# Calculated density and mean nearest-neighbour distance of crystals that contain gallium

My calculations with LDA in VASP 6.6.1 gave the density and mean nearest-neighbour distance of the 10 crystals that contain gallium shown in the table. Unlike the other columns, the mean atomic mass comes from the formula and not from the calculations. With LDA, calculated volumes tend to be slightly too small, so the densities come out slightly too high. Calculations of this kind say nothing about whether all of these crystals can be made, and a few of them have only been described on paper.

```
crystal      structure  density (g/cm³)  mean nearest-neighbour distance (Å)  mean atomic mass (u)
YSc6GaN8            Pm            5.022                               2.1703                  33.8
Ga4Ge             R-3m            5.250                               2.3947                  70.3
Ga3InSe3S         P3m1            5.154                               2.4466                  74.1
GaS             I4/mcm            4.390                               2.4471                  50.9
Ti2GaP3          P-6m2            4.668                               2.4615                  43.1
AlGaBSb3          Imm2            5.347                               2.4771                  78.8
GaTe               R3m            5.701                               2.5230                  98.7
SrHfGa10Co2       Pmmm            7.997                               2.5261                  77.2
AlGa3Sb4            Pc            5.353                               2.6251                  90.4
TaGa            P4/mmm           13.245                               2.7938                 125.3
```

Crystals with a higher mean atomic mass mostly have a larger mean nearest-neighbour distance as well, though this is a tendency and not a strict rule. I noticed at least one case that does not fit. With 70.3 u, the mean atomic mass of Ga4Ge is higher than the 43.1 u of Ti2GaP3, but the mean nearest-neighbour distance of Ga4Ge is smaller, at 2.3947 Å against 2.4615 Å. At the top of the range for mean nearest-neighbour distance is TaGa with 2.7938 Å, and at the bottom is YSc6GaN8 with 2.1703 Å.